# Table of mean nearest-neighbour distance, work function and band gap for films with (010) faces

With VASP 6.6.1, the mean nearest-neighbour distance, work function and band gap were computed at the r2SCAN level for 9 films with (010) faces, which are collected in the following table.

| crystal | crystal structure | film | mean nearest-neighbour distance (Å) | work function (eV) | band gap (eV) |
|---|---|---|---|---|---|
| TaWO4(010) | Cmmm | 10.6 Å | 1.97 | 4.549 | 0.00 |
| TaNbC2(010) | C2/m | 7.9 Å | 2.14 | 3.801 | 0.00 |
| NiSi(010) | Pmmn | 4.9 Å | 2.29 | 4.647 | 0.00 |
| Al3CoNiCu(010) | Amm2 | 6.1 Å | 2.45 | 4.754 | 0.00 |
| HfTiSi2(010) | P2_1/m | 5.5 Å | 2.48 | 3.945 | 0.00 |
| YAl3Ni(010) | Pnma | 4.0 Å | 2.50 | 3.836 | 0.00 |
| Cu2Pt(010) | P2_1/m | 4.1 Å | 2.52 | 4.777 | 0.00 |
| TiSiGe(010) | Fdd2 | 10.8 Å | 2.58 | 3.974 | 0.00 |
| Ca3Au(010) | Pnma | 4.9 Å | 2.97 | 2.529 | 0.00 |

The work function and the mean nearest-neighbour distance appear to be unrelated for the crystals listed here.